For 10 crystals of space group P4/mmm, we calculated the volume per atom, net spin moment per atom and formation energy with PBE in VASP, and the results are listed in the table. Unlike the other columns, the mean atomic mass needs no calculation, since the formula alone fixes it.

```
crystal     mean atomic mass (u)  volume per atom (Å³)  net moment per atom (μB)  formation energy (eV/atom)
TiNbPb2O6                     65                  13.1                       0.0                      -2.182
NiAu                         128                  14.4                       0.2                       0.092
La2VFeO6                      48                  11.9                       0.5                      -2.645
Mn2FePt9                     160                  15.1                       1.1                      -0.313
Sc4Mn3Ga16                    63                  17.0                       0.2                      -0.357
Sr2ZrVO6                      41                  13.1                       0.1                      -2.978
BaRu2SnO6                     55                  12.8                       0.3                      -1.297
PrMnSO2                       52                  14.5                       1.2                      -1.861
K2FeAuH6                      34                  12.4                       0.2                      -0.015
NaGdGa6                       75                  19.8                       0.9                      -0.244
```

The volume per atom runs from 11.9 Å³ for La2VFeO6 up to 19.8 Å³ for NaGdGa6. In most cases, going to a crystal with a larger volume per atom also brings a higher mean atomic mass.

The tendency does not hold everywhere. Take Sc4Mn3Ga16 and NiAu: Sc4Mn3Ga16 has the larger volume per atom, 17.0 Å³ against 14.4 Å³, but its mean atomic mass of 63 u is lower than the 128 u of NiAu. PrMnSO2 and TiNbPb2O6 form another exception. PrMnSO2 has the larger volume per atom (14.5 Å³ against 13.1 Å³), yet its mean atomic mass is lower, with 52 u compared with 65 u for TiNbPb2O6.